Table of shear modulus and longitudinal speed of sound for crystals of four elements

This table covers 10 crystals of four elements. Their shear modulus and longitudinal speed of sound were obtained from calculations with PET-OMat-S in UPET.

| crystal | structure | shear modulus (GPa) | longitudinal speed of sound (km/s) |
|---|---|---|---|
| Al6Ni3PtRu2 | P4/mmm | 82 | 5.990 |
| AlInCdO4 | R3m | 43 | 5.841 |
| Ti3Pd3Si2Ge | P-62m | 60 | 5.755 |
| LaMnRuSi2 | I-4m2 | 69 | 5.594 |
| MgMn6Ga3As3 | P-6m2 | 73 | 5.563 |
| AlInAsP | Pmm2 | 34 | 5.133 |
| Nb2CoCuSn2 | P3m1 | 54 | 4.765 |
| Pd3PtIr2Ge3 | Pm | 42 | 4.180 |
| MgCd2HgS4 | P3m1 | 17 | 4.012 |
| Mn2In8CuAu | P422 | 18 | 3.329 |

The longitudinal speed of sound ranges from 3.329 km/s for Mn2In8CuAu to 5.990 km/s for Al6Ni3PtRu2. In most pairs of crystals, the one whose longitudinal speed of sound is higher also has the higher shear modulus.

AlInCdO4 has a higher longitudinal speed of sound than MgMn6Ga3As3 (5.841 km/s against 5.563 km/s), yet its shear modulus is lower, at 43 GPa against 73 GPa. Of the entries, 3 contain aluminium. Their longitudinal speed of sound averages 5.655 km/s, against 4.743 km/s for the others.